## Films with (100) faces that contain ruthenium: surface energy, mean nearest-neighbour distance and work function

I calculated the surface energy, mean nearest-neighbour distance and work function of 9 films with (100) faces that contain ruthenium with PBE, using GPAW, and the values are collected in the table below.

| crystal | crystal structure | film | surface energy (J/m²) | mean nearest-neighbour distance (Å) | work function (eV) |
|---|---|---|---|---|---|
| TiRuO4(100) | Cmmm | 6.5 Å | 0.742 | 1.89 | 5.8 |
| RuTeSe(100) | Pmn2_1 | 3.9 Å | 0.802 | 2.40 | 4.8 |
| RuSe2(100) | Pnnm | 9.8 Å | 1.450 | 2.41 | 4.8 |
| Ru2SiGe(100) | P2_1 | 4.8 Å | 1.651 | 2.44 | 4.5 |
| PtRuSiGe(100) | P2_1 | 9.6 Å | 0.822 | 2.50 | 4.6 |
| Al4CuRu(100) | I422 | 9.0 Å | 1.588 | 2.53 | 4.3 |
| LaRuSi3(100) | I4mm | 4.3 Å | 1.312 | 2.54 | 4.1 |
| Al2Ru(100) | I4/mmm | 9.5 Å | 2.438 | 2.57 | 4.3 |
| RuTe2(100) | Pnnm | 13.4 Å | 1.268 | 2.60 | 4.5 |

I get the largest mean nearest-neighbour distance for RuTe2(100) (2.60 Å) and the smallest mean nearest-neighbour distance for TiRuO4(100) (1.89 Å). Where the mean nearest-neighbour distance is larger, the work function is mostly smaller. RuTe2(100) and Al4CuRu(100) don't fit the trend. Although RuTe2(100) has the larger mean nearest-neighbour distance (2.60 Å versus 2.53 Å), its work function is larger: 4.5 eV against 4.3 eV.